### Values of surface energy and mean nearest-neighbour distance for films with (010) faces

Each row of the table is one of 12 films with (010) faces. The columns hold surface energy and mean nearest-neighbour distance, and these were computed in SevenNet with SevenNet-l3i5+D3(BJ).

```
crystal          crystal structure    film  surface energy (J/m²)  mean nearest-neighbour distance (Å)
AlInAsP(010)                    Cc   4.1 Å                  0.752                                 2.41
YTaO4(010)                    P2/c  11.1 Å                  0.912                                 1.97
MgZn3O4(010)                    Cm   8.1 Å                  1.317                                 1.94
Ga3AlN4(010)                    Cm   8.0 Å                  2.173                                 1.88
Mg4TeSe3(010)                   Cm   8.6 Å                  0.593                                 2.55
ZrHfO4(010)                     Pc  10.1 Å                  2.017                                 2.07
Mg2ZnHgSe4(010)                 Cm   6.3 Å                  0.513                                 2.50
ZnGeN2(010)                 Pna2_1  12.8 Å                  2.103                                 1.88
YTaPb2O6(010)                 Amm2   9.3 Å                  0.914                                 2.07
AlAgO2(010)                 Pna2_1   6.9 Å                  1.610                                 1.87
Al2SiGeO7(010)                  Cm  11.8 Å                  1.834                                 1.72
MgZnO2(010)                   Cmmm   3.9 Å                  3.255                                 1.95
```

Sorting the rows by mean nearest-neighbour distance reveals a pattern. Crystals whose mean nearest-neighbour distance is larger tend to have a surface energy that is lower, though not in every case. The tendency does not hold everywhere. Take MgZnO2(010) and AlAgO2(010). The mean nearest-neighbour distance of MgZnO2(010) is 1.95 Å and that of AlAgO2(010) is 1.87 Å, so MgZnO2(010) has the larger mean nearest-neighbour distance. Even so, the surface energy of MgZnO2(010) is higher than that of AlAgO2(010), 3.255 J/m² compared with 1.610 J/m². The highest surface energy in this set belongs to MgZnO2(010), and the lowest surface energy belongs to Mg2ZnHgSe4(010). Their values are 3.255 J/m² and 0.513 J/m². Although YTaO4(010) and MgZnO2(010) agree closely in mean nearest-neighbour distance (1.97 Å against 1.95 Å), they differ clearly in surface energy. The values are 0.912 J/m² and 3.255 J/m².